### Calculated transverse speed of sound, longitudinal speed of sound, volume per atom and elastic constant C44 for a set of crystals that contain copper

The following table summarizes calculated transverse speed of sound, longitudinal speed of sound, volume per atom and elastic constant C44 for 18 crystals that contain copper. The calculations employed PBEsol as implemented in GPAW 26.7.0.

| crystal | structure | transverse speed of sound (km/s) | longitudinal speed of sound (km/s) | volume per atom (Å³) | C44 (GPa) |
|---|---|---|---|---|---|
| CaCuO2 | P4/mmm | 3.786 | 6.8 | 11.578 | 37.84 |
| Ti2CuRu | P4/mmm | 2.950 | 5.9 | 14.067 | 70.72 |
| ZnCu2SiS4 | I-4 | 3.016 | 5.9 | 17.677 | 50.31 |
| GaCuS2 | P4/mmm | 3.083 | 5.7 | 15.419 | 49.93 |
| Mg2ScCuS4 | I-42m | 2.411 | 5.7 | 21.477 | 23.85 |
| Mg2InCuS4 | I-42m | 2.482 | 5.3 | 21.648 | 29.87 |
| MgCu2SeS2 | I-4m2 | 1.946 | 4.8 | 19.689 | 18.78 |
| YCu | CsCl type | 2.477 | 4.5 | 20.154 | 39.88 |
| InCd2CuS4 | I-42m | 2.102 | 4.5 | 22.637 | 31.19 |
| YInCu2 | Heusler | 2.349 | 4.5 | 17.450 | 51.43 |
| Li3Cu | Cu3Au type | 2.297 | 4.4 | 15.004 | 20.57 |
| AlCuIr | half-Heusler | 0.891 | 4.2 | 14.957 | 7.09 |
| AlCuTe2 | I-42d | 2.185 | 4.1 | 26.863 | 34.29 |
| Cu3AgO2 | R-3m | 1.303 | 4.0 | 13.827 | 6.42 |
| LuTlCu2 | Heusler | 1.784 | 3.5 | 17.139 | 57.08 |
| GaCuHg2Se4 | I-4 | 1.696 | 3.5 | 25.096 | 28.72 |
| Cs2CuBiF6 | P4/mmm | 1.673 | 3.1 | 19.868 | 11.75 |
| CuAuI2 | R3m | 1.142 | 2.8 | 29.703 | 9.04 |

Among the crystals considered, Ti2CuRu has the highest elastic constant C44 (70.72 GPa), while Cu3AgO2 has the lowest (6.42 GPa). A higher transverse speed of sound is, for the most part, accompanied by a higher elastic constant C44. This tendency is not without exceptions. Although Mg2InCuS4 has the higher transverse speed of sound (2.482 km/s against 1.784 km/s for LuTlCu2), its elastic constant C44 of 29.87 GPa is lower than that of LuTlCu2, 57.08 GPa.